# Calculated distance to the site's neighbours, density of states near the Fermi level and change in volume per atom for point defects in crystals that contain niobium

We calculate the distance to the site's neighbours, density of states near the Fermi level and change in volume per atom of 8 point defects in crystals that contain niobium with PBEsol, using VASP 6.6.1, and collect the results below.

```
crystal     crystal structure                      defect  mean distance to neighbours (Å)  DOS within 0.4 eV of the Fermi level (states/eV per atom)  change in volume (%)
NbMo2                   P-3m1                    16.7% Ta                           2.7554                                                        0.6                   0.1
Ta2Nb2AsP3               Pmm2                    8.33% Si                           2.5630                                                        0.3                   0.4
TaNbN2                   Pmm2  Se-doped, cell of 24 atoms                           2.3862                                                        0.1                   5.3
Nb5Si3                 I4/mcm  Zn-doped, cell of 32 atoms                           2.7862                                                        0.4                   0.3
NbSi2                  P6_222                    11.1% Ta                           2.6949                                                        0.3                   0.0
Nb3Al                   Pm-3n  Ta-doped, cell of 32 atoms                           2.9790                                                        1.2                   0.1
Nb3MoN4                 P-6m2                       25% C                           2.1697                                                        0.3                   1.1
TiTa2NbC4                P2/m                     6.25% B                           2.2331                                                        0.3                   0.5
```

Crystals with a larger distance to the site's neighbours mostly have a higher density of states near the Fermi level as well. Se-doped TaNbN2 and Nb3MoN4 with 25% C go the other way. Se-doped TaNbN2 has the larger distance to the site's neighbours, 2.3862 Å against 2.1697 Å, and still its density of states near the Fermi level is lower, 0.1 states/eV per atom against 0.3 states/eV per atom.